### Summary of longitudinal speed of sound and shear modulus for crystals that contain aluminium

Calculated values of longitudinal speed of sound and shear modulus are given below for 19 crystals that contain aluminium. All calculations used PET-OMat-S and were run in UPET.

```
crystal,longitudinal speed of sound (km/s),shear modulus (GPa)
Hf3Ti3Al6C10 (P-3m1),7.82,144.9
Sc2Al2InN5 (C2/c),8.57,129.3
Mn2AlCo4Ge (P4/nmm),6.63,102.3
Al3Mo3SiGe2 (C2),6.62,98.3
Al3Ga3P2N4 (Cm),7.69,82.3
Al4NiCu2Ru (Pmmm),6.14,67.2
AlGa3P2N2 (Cmm2),6.70,64.9
Al4Ni3Rh (P4/mmm),6.19,61.9
Ti2AlMo (P4/mmm),6.07,56.9
ZrHfAl2Pd2 (P-62m),4.81,47.4
Al5GaAsP5 (Pmm2),7.04,46.0
Al3NiCu2 (P-3m1),5.76,44.6
Al2InP3 (P3m1),6.30,40.2
AlIn3SbN3 (Pm),4.48,35.4
Al2In2As3P (Pmm2),4.85,32.5
AlGa3BiAs3 (Pm),4.19,31.7
AlIn5As3P3 (Cm),4.49,29.6
Mg3Al (Cu3Au type),5.60,20.0
Li2AlGaTeSe3 (P1),3.81,17.1
```

Crystals whose shear modulus is higher mostly show a higher longitudinal speed of sound as well. Al4NiCu2Ru and Al5GaAsP5 are an exception: the shear modulus of Al4NiCu2Ru is higher (67.2 GPa against 46.0 GPa), but its longitudinal speed of sound of 6.14 km/s is lower than that of Al5GaAsP5 (7.04 km/s). AlIn3SbN3 and Mg3Al are a further exception: AlIn3SbN3 has the higher shear modulus (35.4 GPa against 20.0 GPa), yet its longitudinal speed of sound, at 4.48 km/s, is lower than that of Mg3Al at 5.60 km/s. At the top of the range for longitudinal speed of sound is Sc2Al2InN5, with 8.57 km/s. At the bottom is Li2AlGaTeSe3, with 3.81 km/s.

The calculations do not indicate which of these crystals can be made. Some have so far been described only on paper.